# Crystals of three elements: volume per atom, density and effective hole mass

We collect here the volume per atom, density and effective hole mass of 9 crystals of three elements. r2SCAN calculations in VASP provide every value.

```
crystal   structure  volume per atom (Å³)  density (g/cm³)  hole mass (mₑ)
SrAl2P2    P6_3/mmc                  22.8             2.97             0.2
Si18GeSn         Cm                  20.9             2.77             0.2
Zn6Te5S       P-4m2                  26.9             5.47             0.3
AlB2P3        I-4m2                  14.3             2.73             0.3
Al3BP4         Amm2                  18.2             2.46             0.3
Mg6CdO7      I4/mmm                  10.0             4.39             0.6
ScH2F        P4/mmm                  15.1             1.81             0.7
Ti5SiN8       F-43m                  10.4             4.32             0.7
MgZn3O4          Cc                  11.9             4.98             0.8
```

The table shows a tendency for the volume per atom to decrease as the effective hole mass increases. One exception involves Zn6Te5S and Si18GeSn. Although Zn6Te5S has the larger effective hole mass, with 0.3 mₑ against 0.2 mₑ, its volume per atom of 26.9 Å³ is larger than that of Si18GeSn, 20.9 Å³. Mg6CdO7 has the smallest volume per atom of the set and Zn6Te5S the largest, with 10.0 Å³ and 26.9 Å³.